For 11 silicon-doped crystals that contain germanium, the substitution energy and gap between filled and empty levels were calculated with PBE using VASP 6.6.1. The results are collected in the following table.

\begin{tabular}{lrrrr}
\hline
crystal & crystal structure & defect & substitution energy (eV) & gap between filled and empty levels (eV) \\
\hline
GeC7 & P-43m & Si-doped, cell of 64 atoms & -2.2 & 2.439 \\
Ge3N4 & P6\_3/m & Si-doped, cell of 28 atoms & -2.4 & 2.076 \\
HfGeO4 & Cmmm & Si-doped, cell of 24 atoms & -2.4 & 1.524 \\
BaHgGeSe4 & Ama2 & Si-doped, cell of 28 atoms & -0.6 & 1.382 \\
Zn2GeSnO6 & R3 & Si-doped, cell of 40 atoms & -2.5 & 1.263 \\
MgGeN2 & P3m1 & Si-doped, cell of 36 atoms & -1.8 & 0.139 \\
CoGe & P2\_13 & Si-doped, cell of 32 atoms & -0.7 & 0.000 \\
AlCuGe2P4 & I-4 & Si-doped, cell of 32 atoms & 1.3 & 0.000 \\
In2Ge2O7 & C2/m & Si-doped, cell of 33 atoms & -1.4 & 0.000 \\
NaGe3P3 & Pmc2\_1 & Si-doped, cell of 28 atoms & 1.4 & 0.000 \\
Ga4GeO8 & C2/m & Si-doped, cell of 26 atoms & -0.4 & 0.000 \\
\hline
\end{tabular}

Ordering the crystals by gap between filled and empty levels shows that the substitution energy mostly runs the other way. Those with a larger gap between filled and empty levels usually have a lower substitution energy. The trend does not hold for all pairs. The gap between filled and empty levels of Si-doped GeC7 is larger than that of Si-doped Zn2GeSnO6 (2.439 eV against 1.263 eV), but its substitution energy is higher (-2.2 eV against -2.5 eV).